Crystals of two elements and their density of states near the Fermi level and Fermi velocity

The table below covers 15 crystals of two elements. The density of states near the Fermi level and Fermi velocity in it were calculated with LDA, using Quantum ESPRESSO. We took the structures as relaxed with r2SCAN and then ran the calculations on them. The mean atomic mass is set by the formula alone, and the calculations don't enter into it.

| crystal | structure | DOS within 0.2 eV of the Fermi level (states/eV per atom) | mean Fermi velocity (×10⁵ m/s) | mean atomic mass (u) |
|---|---|---|---|---|
| Al3Cu | Cu3Au type | 0.345 | 13.0 | 36.1 |
| TiAl | P4/nmm | 0.963 | 2.5 | 37.4 |
| NiSi | P6_3/mmc | 0.481 | 7.1 | 43.4 |
| FeCo3 | Cu3Au type | 1.102 | 3.0 | 58.2 |
| Ca3In | Fm-3m | 0.712 | 4.1 | 58.8 |
| Ni3Ge | Cu3Au type | 0.588 | 1.4 | 62.2 |
| NbS | NiAs type | 0.681 | 5.3 | 62.5 |
| VRu3 | Cu3Au type | 1.190 | 4.4 | 88.5 |
| FeTe | NiAs type | 1.178 | 2.8 | 91.7 |
| TaN | NiAs type | 0.259 | 4.8 | 97.5 |
| VPt | Pmma | 0.993 | 3.1 | 123.0 |
| CuPt | R-3m | 0.430 | 7.4 | 129.3 |
| IrAs | NiAs type | 0.550 | 6.8 | 133.6 |
| PtTe | NiAs type | 0.560 | 6.6 | 161.3 |
| HgPt3 | Cu3Au type | 1.016 | 3.8 | 196.5 |

- If you sort by density of states near the Fermi level, the Fermi velocity mostly goes down, so a higher density of states near the Fermi level tends to come with a lower Fermi velocity.
- Not every crystal fits, though. VRu3 has a density of states near the Fermi level of 1.190 states/eV per atom against 0.588 states/eV per atom for Ni3Ge, but its Fermi velocity, at 4.4 ×10⁵ m/s, is higher than the 1.4 ×10⁵ m/s of Ni3Ge.
- The Fermi velocity spans from 1.4 ×10⁵ m/s for Ni3Ge up to 13.0 ×10⁵ m/s for Al3Cu.